The following values of volume per atom and Young's modulus were calculated for 16 crystals that contain oxygen with SevenNet-0, using SevenNet 0.13.0. The mean atomic mass is not a calculated result but follows from the formula.

| crystal | volume per atom (Å³) | mean atomic mass (u) | Young's modulus (GPa) |
|---|---|---|---|
| HfSi2GeO8 (Pm) | 9.54 | 36.3 | 331.5 |
| Sr2HfTiO6 (P4/m) | 13.14 | 49.8 | 241.9 |
| ZrHf3O8 (P1) | 11.77 | 62.9 | 222.6 |
| MgSiO3 (Imm2) | 8.78 | 20.1 | 214.4 |
| HfTiPb2O6 (P4/mmm) | 13.50 | 73.7 | 212.4 |
| Sr3Hf2TaO9 (P-3m1) | 13.96 | 63.0 | 189.0 |
| NaLiTa2O6 (Pmm2) | 12.69 | 48.8 | 185.7 |
| LaY2NbO7 (Cmcm) | 14.02 | 47.4 | 177.2 |
| NaLiMgGeO4 (C2/m) | 10.05 | 23.9 | 149.6 |
| WMoO6 (P2_1) | 14.46 | 47.0 | 105.2 |
| MgO (P4_2/mnm) | 12.83 | 20.2 | 96.7 |
| Ca6GeSnO2 (Fm-3m) | 22.00 | 46.4 | 80.9 |
| SrHfRu2O6 (Fm-3m) | 12.12 | 56.4 | 60.8 |
| Ba3SeO2 (P-3m1) | 26.41 | 87.2 | 60.2 |
| RbHgCO3F (P-6m2) | 15.91 | 52.2 | 40.2 |
| Ge3Se5O (P1) | 26.72 | 69.9 | 30.5 |

Crystals with a higher Young's modulus tend to have a smaller volume per atom. Sr2HfTiO6 and NaLiMgGeO4 run against this tendency: Sr2HfTiO6 has the higher Young's modulus (241.9 GPa against 149.6 GPa), yet its volume per atom is larger (13.14 Å³ against 10.05 Å³). The 6 crystals that contain hafnium have a mean Young's modulus of 209.7 GPa, the others one of 114.1 GPa.